Table of crystals of two elements with computed mean nearest-neighbour distance and density

For 12 crystals of two elements, we calculated mean nearest-neighbour distance and density with CHGNet 0.3.0 as implemented in the chgnet package, and the results are collected below.

| crystal | structure | mean nearest-neighbour distance (Å) | density (g/cm³) |
|---|---|---|---|
| HfTe2 | Fd-3m | 2.888 | 7.21 |
| Zr2Al | I4/mcm | 2.855 | 5.50 |
| CrSe | NiAs type | 2.681 | 5.65 |
| HgS | zinc blende | 2.598 | 7.16 |
| NbS | NiAs type | 2.554 | 6.56 |
| FeSe | NiAs type | 2.538 | 7.00 |
| CoSn | NiAs type | 2.535 | 8.71 |
| LiSi | Immm | 2.466 | 1.45 |
| HfC | P6_3/mmc | 2.211 | 10.73 |
| Co4B3 | C2/c | 1.984 | 7.63 |
| TiO2 | Pnma | 1.850 | 2.65 |
| GeO2 | P4_12_12 | 1.764 | 3.81 |

Sorting the table by density does not bring the mean nearest-neighbour distance into any clear order. At one end of the density range we find HfC with 10.73 g/cm³, and at the other end LiSi with 1.45 g/cm³.